Computed change in volume per atom and distance to the site's neighbours of point defects in crystals that contain tellurium

Calculations with MACE-MPA-0, performed in MACE 0.3.16, yield the change in volume per atom and distance to the site's neighbours of the 10 point defects in crystals that contain tellurium listed below.

```
crystal       crystal structure                      defect  change in volume (%)  mean distance to neighbours (Å)
CdHgTeS                      P2  Bi-doped, cell of 24 atoms                  0.55                            2.958
Sc2Ge3Te3Se3               C2/m  As-doped, cell of 33 atoms                 −0.45                            2.755
In2CuAgTe4                  I-4  Ti-doped, cell of 32 atoms                 −0.77                            2.703
LiInTe2                   I-42d  Ga-doped, cell of 32 atoms                 −1.10                            2.670
Sn2TeS3                    R-3m  Cl-doped, cell of 24 atoms                  0.21                            2.854
Zn3TeSeS                   Imm2  In-doped, cell of 30 atoms                  1.89                            2.599
K5Te3                      I4/m   P-doped, cell of 32 atoms                 −0.87                            3.611
ZnTe                zinc blende                     3.7% Ga                 −0.20                            2.703
LaTeCl                     Pnma                      25% Br                 −2.62                            3.567
ZnHgTeSe                    R3m  Ga-doped, cell of 28 atoms                  1.73                            2.867
```

With respect to the change in volume per atom, the extremes are In-doped Zn3TeSeS at 1.89 % and LaTeCl with 25% Br at −2.62 %. A relation between the distance to the site's neighbours and the change in volume per atom is not apparent from these data.